The table lists the volume per atom and lattice parameter c of 6 crystals of space group Pmc2_1 that contain phosphorus. All values were calculated with GFN1-xTB in tblite.

| crystal | volume per atom (Å³) | c (Å) |
|---|---|---|
| Al2AsP | 21.44 | 6.45 |
| GaAlP2 | 21.92 | 6.50 |
| AlGaAsP | 22.18 | 6.52 |
| Ga2AsP | 23.19 | 6.63 |
| AlInP2 | 23.73 | 6.70 |
| GaInP2 | 24.05 | 6.72 |

The order by lattice parameter c is exactly the same as the order by volume per atom.